Calculated band gaps are given for 12 crystals that contain strontium. The calculations used rev-vdW-DF2 and were run in Quantum ESPRESSO. Unlike the other columns, the mean atomic mass is obtained from the formula and not computed.

| crystal | structure | band gap (eV) | mean atomic mass (u) |
|---|---|---|---|
| SrTl2O2 | R-3m | 1.6 | 105.7 |
| Sr3As4P2Cl4 | P3m1 | 0.0 | 58.9 |
| SrMgI4 | R-3m | 1.7 | 103.3 |
| Sr2N | R-3m | 0.0 | 63.1 |
| SrSn2O3 | P4/nmm | 0.0 | 62.2 |
| SrGeS2 | Pmc2_1 | 0.9 | 56.1 |
| SrAl2Si2 | P-3m1 | 0.0 | 39.6 |
| Sr2Zr2Te3Se3 | Amm2 | 0.0 | 97.7 |
| SrSn3O4 | Cm | 0.8 | 63.5 |
| SrCaBr4 | P4/nmm | 2.9 | 74.6 |
| SrGeS3 | R3m | 0.2 | 51.3 |
| SrGeCl4 | P4/nmm | 3.0 | 50.3 |

Within this set, the band gap does not follow the mean atomic mass in any evident way. SrGeS3 and SrGeCl4 have nearly the same mean atomic mass (51.3 u and 50.3 u) but clearly different band gaps (0.2 eV and 3.0 eV).